**Values of formation energy, density and mean nearest-neighbour distance for crystals that contain aluminium**

Here 16 crystals that contain aluminium are listed with formation energy, density and mean nearest-neighbour distance. These values were calculated in SIESTA with PBEsol.

| crystal | formation energy (eV/atom) | density (g/cm³) | mean nearest-neighbour distance (Å) |
|---|---|---|---|
| TaAl7CuW2 (Cm) | -0.124 | 8.11 | 2.631 |
| Al2RhRu (Pm) | -0.893 | 8.09 | 2.568 |
| Ti2AlW (P4/mmm) | -0.303 | 8.04 | 2.721 |
| La3AlO (Pm-3m) | -1.431 | 6.13 | 2.704 |
| LaAl2FeO6 (Fm-3m) | -2.629 | 5.62 | 2.007 |
| ScAl2InN4 (R3m) | -1.240 | 5.48 | 2.140 |
| Al2In4B2Sb3As5 (Amm2) | 0.009 | 5.24 | 2.389 |
| AlGa3Sb4 (P3m1) | -0.108 | 5.14 | 2.664 |
| Al7GaAg4 (R3m) | 0.018 | 5.10 | 2.629 |
| YScAlN3 (C2/c) | -1.801 | 4.88 | 2.145 |
| Al2Ni (CdI2 type) | -0.302 | 4.63 | 2.458 |
| Al7GaCu4 (R3m) | -0.103 | 4.48 | 2.488 |
| AlIn2AsP2 (P3m1) | -0.277 | 4.36 | 2.506 |
| AlGa2AsP2 (I-4m2) | -0.423 | 3.92 | 2.395 |
| Al5Ga3C2O8 (P1) | -1.971 | 3.49 | 1.835 |
| BaMg2Al2 (Cm) | -0.123 | 2.96 | 2.919 |

Of the crystals in the table, TaAl7CuW2 has the highest density, at 8.11 g/cm³. The lowest density belongs to BaMg2Al2, at 2.96 g/cm³. In this table the mean nearest-neighbour distance and the density show no clear relation. The mean nearest-neighbour distance hardly separates TaAl7CuW2 (2.631 Å) from AlGa3Sb4 (2.664 Å). The density does, at 8.11 g/cm³ against 5.14 g/cm³.